# Density of states near the Fermi level and maximum atomic spin moment in a set of films that contain aluminium

Below are density of states near the Fermi level and maximum atomic spin moment for 9 films that contain aluminium. They come from calculations with PBE, carried out in GPAW. The structures used here come from earlier relaxations with PBEsol.

```json
[
  {"crystal": "Al2CoAg(110)", "crystal structure": "P4/mmm", "film": "8.1 Å", "DOS within 0.2 eV of the Fermi level (states/eV per atom)": 0.49, "max. spin moment of an atom (μB)": 0.001},
  {"crystal": "Al2CoCu(110)", "crystal structure": "–", "film": "10 Å, Al at the surface", "DOS within 0.2 eV of the Fermi level (states/eV per atom)": 0.48, "max. spin moment of an atom (μB)": 0.476},
  {"crystal": "Mg2TiAl3Cu2(001)", "crystal structure": "–", "film": "14 Å, Ti at the surface", "DOS within 0.2 eV of the Fermi level (states/eV per atom)": 0.53, "max. spin moment of an atom (μB)": 0.856},
  {"crystal": "Al2Co3Cu3(10-10)", "crystal structure": "R-3m", "film": "4.7 Å", "DOS within 0.2 eV of the Fermi level (states/eV per atom)": 0.76, "max. spin moment of an atom (μB)": 1.373},
  {"crystal": "MnAl2FeSn2(001)", "crystal structure": "P-4m2", "film": "6.0 Å", "DOS within 0.2 eV of the Fermi level (states/eV per atom)": 0.80, "max. spin moment of an atom (μB)": 2.405},
  {"crystal": "MnAlGe(100)", "crystal structure": "P4/nmm", "film": "9.6 Å", "DOS within 0.2 eV of the Fermi level (states/eV per atom)": 0.55, "max. spin moment of an atom (μB)": 2.537},
  {"crystal": "AlFeCo2(110)", "crystal structure": "Heusler", "film": "6.0 Å", "DOS within 0.2 eV of the Fermi level (states/eV per atom)": 0.78, "max. spin moment of an atom (μB)": 2.644},
  {"crystal": "MnAlGaCo(110)", "crystal structure": "–", "film": "8 Å, Ga at the surface", "DOS within 0.2 eV of the Fermi level (states/eV per atom)": 0.78, "max. spin moment of an atom (μB)": 2.952},
  {"crystal": "Mn2AlAu(110)", "crystal structure": "Pmmm", "film": "6.7 Å", "DOS within 0.2 eV of the Fermi level (states/eV per atom)": 0.86, "max. spin moment of an atom (μB)": 3.417}
]
```

In most pairs of crystals, the one with the higher density of states near the Fermi level also has the larger maximum atomic spin moment. MnAl2FeSn2(001) and AlFeCo2(110) go against this tendency. MnAl2FeSn2(001) has the higher density of states near the Fermi level (0.80 states/eV per atom against 0.78 states/eV per atom), yet its maximum atomic spin moment is smaller (2.405 μB against 2.644 μB). Averaged over the 4 crystals that contain manganese, the maximum atomic spin moment is 2.828 μB. For the rest it is 1.070 μB. Mn2AlAu(110) has the largest maximum atomic spin moment here, at 3.417 μB, and Al2CoAg(110) the smallest, at 0.001 μB.